## Data on maximum gap near the Fermi level and change in volume per atom for point defects in crystals that contain oxygen

Listed below are 11 point defects in crystals that contain oxygen with their maximum gap near the Fermi level and change in volume per atom, all calculated with r2SCAN in the unnamed code.

| crystal | crystal structure | defect | max. gap near the Fermi level (eV) | change in volume (%) |
|---|---|---|---|---|
| SrTiO3 | cubic perovskite | 12.5% Lu | 2.5 | -0.722 |
| Bi2SeO2 | I4/mmm | Al-doped, cell of 25 atoms | 1.1 | -0.688 |
| ZrSiO4 | I4_1/amd | 12.5% Sc | 5.2 | 0.038 |
| Si3GeO8 | P2/m | Ga-doped, cell of 48 atoms | 4.8 | 1.717 |
| Y2Si2O7 | C2/m | 16.7% Sc | 5.5 | -2.340 |
| BaTiO3 | Amm2 | Lu-doped, cell of 40 atoms | 2.6 | -2.362 |
| Na2NiO2 | Immm | Ga-doped, cell of 35 atoms | 0.7 | 2.438 |
| GeO2 | rutile | 6.25% Pb | 2.1 | 2.957 |
| Ta2O5 | Pmmn | 25% Cr | 1.0 | -3.675 |
| Sr2ZnMoO6 | I4/m | W-doped, cell of 40 atoms | 2.6 | 0.153 |
| BaZrO3 | I4/mcm | Hf-doped, cell of 40 atoms | 3.8 | -0.229 |

Among all entries, Y2Si2O7 with 16.7% Sc shows the largest maximum gap near the Fermi level (5.5 eV) and Ga-doped Na2NiO2 the smallest (0.7 eV). No clear relation between maximum gap near the Fermi level and change in volume per atom appears in this table. Crystals that contain silicon, 3 in all, reach a mean maximum gap near the Fermi level of 5.2 eV. The remaining ones come to 2.0 eV.